Computed values of effective electron mass, band gap and volume per atom for crystals that contain chlorine

For 15 crystals that contain chlorine, the effective electron mass, band gap and volume per atom were calculated with r2SCAN using VASP. The results are collected in the following table. The mean atomic mass listed in the table is not a calculated result. It follows directly from the chemical formula.

```json
[
  {"crystal": "CsSnI2Cl", "structure": "P4/mmm", "electron mass (mₑ)": 0.091, "mean atomic mass (u)": 108.2, "band gap (eV)": 0.473, "volume per atom (Å³)": 43.64},
  {"crystal": "CsAu2Cl3", "structure": "Cmcm", "electron mass (mₑ)": 0.690, "mean atomic mass (u)": 105.5, "band gap (eV)": 2.230, "volume per atom (Å³)": 30.44},
  {"crystal": "CsRbTl2Cl6", "structure": "F-43m", "electron mass (mₑ)": 0.306, "mean atomic mass (u)": 84.0, "band gap (eV)": 1.186, "volume per atom (Å³)": 34.47},
  {"crystal": "Ag2PtCl6", "structure": "Fm-3m", "electron mass (mₑ)": 0.537, "mean atomic mass (u)": 69.3, "band gap (eV)": 1.657, "volume per atom (Å³)": 22.96},
  {"crystal": "Cd4P6ICl", "structure": "C2", "electron mass (mₑ)": 0.327, "mean atomic mass (u)": 66.5, "band gap (eV)": 1.460, "volume per atom (Å³)": 23.47},
  {"crystal": "Sr2Cl2O", "structure": "Cmmm", "electron mass (mₑ)": 0.617, "mean atomic mass (u)": 52.4, "band gap (eV)": 3.876, "volume per atom (Å³)": 24.06},
  {"crystal": "BaMgCl2F2", "structure": "Cm", "electron mass (mₑ)": 0.955, "mean atomic mass (u)": 45.1, "band gap (eV)": 5.703, "volume per atom (Å³)": 21.16},
  {"crystal": "Na2SnCl6", "structure": "Fm-3m", "electron mass (mₑ)": 0.449, "mean atomic mass (u)": 41.9, "band gap (eV)": 2.892, "volume per atom (Å³)": 26.26},
  {"crystal": "NaCuCl2", "structure": "R-3m", "electron mass (mₑ)": 0.355, "mean atomic mass (u)": 39.4, "band gap (eV)": 2.040, "volume per atom (Å³)": 18.80},
  {"crystal": "MgZnCl4", "structure": "Pc", "electron mass (mₑ)": 0.472, "mean atomic mass (u)": 38.6, "band gap (eV)": 5.349, "volume per atom (Å³)": 26.69},
  {"crystal": "Ca2ZnCl2O2", "structure": "I4/mmm", "electron mass (mₑ)": 0.789, "mean atomic mass (u)": 35.5, "band gap (eV)": 2.476, "volume per atom (Å³)": 16.43},
  {"crystal": "KCdCClO3", "structure": "P-6m2", "electron mass (mₑ)": 0.365, "mean atomic mass (u)": 35.3, "band gap (eV)": 2.142, "volume per atom (Å³)": 16.41},
  {"crystal": "Ca2Cl2O", "structure": "Cmmm", "electron mass (mₑ)": 0.890, "mean atomic mass (u)": 33.4, "band gap (eV)": 4.102, "volume per atom (Å³)": 20.81},
  {"crystal": "ZrBN2Cl", "structure": "I-4m2", "electron mass (mₑ)": 1.286, "mean atomic mass (u)": 33.1, "band gap (eV)": 2.977, "volume per atom (Å³)": 13.78},
  {"crystal": "Al2Cl5F", "structure": "I4/mmm", "electron mass (mₑ)": 0.291, "mean atomic mass (u)": 31.3, "band gap (eV)": 1.599, "volume per atom (Å³)": 22.30}
]
```

On the whole, the volume per atom is larger where the mean atomic mass is higher, though the tendency is not strict. The tendency does not hold for Ag2PtCl6 and MgZnCl4. Although the mean atomic mass of Ag2PtCl6 is higher (69.3 u, compared with 38.6 u), its volume per atom of 22.96 Å³ is smaller than the 26.69 Å³ of MgZnCl4.

Of the crystals in the table, 3 contain caesium. Their mean volume per atom is 36.18 Å³, while that of the other crystals is 21.09 Å³. The volume per atom ranges from 13.78 Å³ for ZrBN2Cl to 43.64 Å³ for CsSnI2Cl.